### Crystals that contain rubidium: volume per atom and minimum direct gap

The table lists the volume per atom and minimum direct gap of 6 crystals that contain rubidium, calculated with r2SCAN in GPAW.

\begin{tabular}{lrr}
\hline
crystal & volume per atom (Å³) & minimum direct gap (eV) \\
\hline
RbSb2 (C2/m) & 41.160 & 0.94 \\
Rb2TeI6 (Fm-3m) & 45.304 & 1.86 \\
RbCdI3 (P6\_3mc) & 42.781 & 2.38 \\
RbScS2 (R-3m) & 24.352 & 2.87 \\
RbNbO3 (Amm2) & 13.897 & 3.94 \\
Rb2LaAgCl6 (Fm-3m) & 32.389 & 4.06 \\
\hline
\end{tabular}

Sorting by volume per atom roughly reverses the order by minimum direct gap: a larger volume per atom mostly goes with a smaller minimum direct gap. Compare Rb2TeI6 and RbSb2: the volume per atom of Rb2TeI6 is larger (45.304 Å³ against 41.160 Å³), while its minimum direct gap of 1.86 eV is larger than the 0.94 eV of RbSb2.